Entries: 8 crystals of space group P31m that contain oxygen. Columns: lattice parameter a, bulk modulus and formation energy, as calculated with MACE-MPA-0 in MACE. The atomic mass column is taken from the formula and was not calculated.

```
crystal     a (Å)  bulk modulus (GPa)  mean atomic mass (u)  formation energy (eV/atom)
Na2TeO      7.868                23.2                 47.39                     −1.0463
Na2SeO      7.493                19.0                 35.24                     −1.0614
Na2SO       7.113                39.9                 23.51                     −1.1209
Cd5CuO6     6.244                94.5                 60.13                     −1.0147
MgZn3Cd2O6  5.897               106.3                 45.10                     −1.6052
Zn5CuO6     5.688               125.9                 40.54                     −1.3746
MgZn5O6     5.684               129.2                 37.27                     −1.7731
Zn5BeO6     5.524               135.1                 35.99                     −1.7608
```

The bulk modulus is highest for Zn5BeO6 and lowest for Na2SeO, at 135.1 GPa and 19.0 GPa. Crystals with a higher bulk modulus mostly have a smaller lattice parameter a. Not every pair follows this. For Na2TeO the bulk modulus is 23.2 GPa, for Na2SeO it is 19.0 GPa, yet the lattice parameter a of Na2TeO, at 7.868 Å, is larger than the 7.493 Å of Na2SeO. Of the entries, 3 contain sodium. Their bulk modulus averages 27.4 GPa, that of the others 118.2 GPa. Going down the group in Na2SO 39.9 GPa, Na2SeO 19.0 GPa, Na2TeO 23.2 GPa, the bulk modulus does not move in one direction throughout.